We consider 13 crystals of two elements. Their volume per atom and density were computed in VASP 6.6.1 at the revPBE+D3 level and are listed below. The mean atomic mass is not a result of the calculations. It follows directly from the formula.

```
crystal    structure  volume per atom (Å³)  mean atomic mass (u)  density (g/cm³)
ZnS           P6_3mc                  19.3                    49             4.20
Co2As          P-6m2                  11.7                    64             9.10
NiP      zinc blende                  14.2                    45             5.25
EuS        rock salt                  24.4                    92             6.27
PdBi2           C2/m                  24.8                   175            11.69
MoSe2       P6_3/mmc                  20.5                    85             6.85
PbTe       rock salt                  34.9                   167             7.97
BN               R3m                   8.7                    12             2.37
HoSe       CsCl type                  23.1                   122             8.77
AlN        rock salt                   8.2                    20             4.13
Mg3Sb2         P-3m1                  26.0                    63             4.04
GaAs     zinc blende                  23.2                    72             5.17
InAs        wurtzite                  28.9                    95             5.45
```

A trend is visible. Crystals with a higher mean atomic mass mostly show a higher density. InAs is an exception. Its mean atomic mass is higher than that of Co2As (95 u against 64 u). Yet its density, 5.45 g/cm³, is lower than that of Co2As, 9.10 g/cm³. Why is InAs less dense than Co2As, when its atoms are heavier? The answer lies in the volume per atom, 28.9 Å³ for InAs and 11.7 Å³ for Co2As. Density is mean atomic mass divided by this volume.